We report here the density, volume per atom and net spin moment per atom of 8 crystals with the spinel structure that contain oxygen, as calculated at the r2SCAN level in the unnamed code.

| crystal | density (g/cm³) | volume per atom (Å³) | net moment per atom (μB) |
|---|---|---|---|
| AlCo2O4 | 5.1 | 9.8 | 1.000 |
| Fe2CoO4 | 5.2 | 10.8 | 1.857 |
| Cr2CoO4 | 5.2 | 10.4 | 1.286 |
| ZnCr2O4 | 5.4 | 10.3 | 0.857 |
| CoNi2O4 | 5.9 | 9.7 | 0.714 |
| Ga2CoO4 | 6.0 | 10.4 | 0.429 |
| Cu2SnO4 | 6.5 | 11.3 | 0.286 |
| In2CuO4 | 6.7 | 12.7 | 0.143 |

The largest net spin moment per atom in the table is that of Fe2CoO4 (1.857 μB), and the smallest is that of In2CuO4 (0.143 μB). A higher density is, on the whole, accompanied by a smaller net spin moment per atom. The comparison of Fe2CoO4 with AlCo2O4 runs counter to this trend. Although Fe2CoO4 has the higher density of the two (5.2 g/cm³ against 5.1 g/cm³), its net spin moment per atom is larger (1.857 μB against 1.000 μB). Separating the table into the 5 crystals that contain cobalt and the others gives mean net spin moments per atom of 1.057 μB and 0.429 μB respectively.